**Films that contain oxygen, with computed band gap and mean nearest-neighbour distance**

For 13 films that contain oxygen, the band gap and mean nearest-neighbour distance were calculated with r2SCAN, using VASP, and the results are collected in the following table.

```
crystal	crystal structure	film	band gap (eV)	mean nearest-neighbour distance (Å)
Ca4Bi2O(100)	I4/mmm	4.7 Å	0.868	2.664
CdO(001)	rock salt	9.4 Å	0.246	2.356
Bi2O3(100)	P2_1/c	10.8 Å	2.830	2.156
HfSnO4(110)	I4_1md	9.6 Å	2.995	2.008
TaNO(110)	P2_1/c	10.5 Å	2.127	1.988
TaWO4(010)	Cmmm	7.0 Å	0.000	1.958
GaAgO2(11-20)	R-3m	4.5 Å	1.223	1.921
TiWO4(100)	Pmn2_1	5.7 Å	0.351	1.849
TiO2(001)	Pbcn	9.8 Å	2.872	1.837
CaLi2SiO4(100)	I-42m	7.6 Å	4.198	1.785
SrSO3(010)	P2_1/m	5.3 Å	4.790	1.720
SiGeO4(001)	P2/c	9.3 Å	4.110	1.711
Al2Si2O7(001)	C2/c	8.8 Å	5.456	1.633
```

As a rule, though not without exceptions, the band gap is smaller for those crystals whose mean nearest-neighbour distance is larger. An exception to this is found in Bi2O3(100) and TiWO4(100). The mean nearest-neighbour distance of Bi2O3(100) is larger (2.156 Å against 1.849 Å), yet its band gap is larger, at 2.830 eV compared with 0.351 eV. The largest mean nearest-neighbour distance in the table is found for Ca4Bi2O(100), at 2.664 Å, and the smallest mean nearest-neighbour distance for Al2Si2O7(001), at 1.633 Å. A similar mean nearest-neighbour distance does not guarantee a similar band gap. For TiWO4(100) and TiO2(001), the mean nearest-neighbour distance is 1.849 Å and 1.837 Å, but the band gap is 0.351 eV and 2.872 eV.